Below are the calculated Debye temperature and bulk modulus of 7 crystals of space group I4/mmm that contain rhodium. The calculations used PBEsol as implemented in the unnamed plane-wave code.

```
crystal,elastic Debye temperature (K),bulk modulus (GPa)
NiAgRh2,361,212
Al4Co2RhRu,599,204
VRh8,518,289
PtRhRu2,494,321
Cu2PtRh,313,223
Pt5Rh3,335,291
PtRhIr2,411,340
```

The bulk modulus ranges from 204 GPa for Al4Co2RhRu to 340 GPa for PtRhIr2. Sorting the crystals by bulk modulus does not bring any clear order into their Debye temperatures. The mean bulk modulus is 294 GPa for the 4 crystals that contain platinum and 235 GPa for all other entries. For VRh8 and Pt5Rh3, the bulk modulus is nearly equal (289 GPa against 291 GPa), whereas the Debye temperature differs markedly (518 K against 335 K).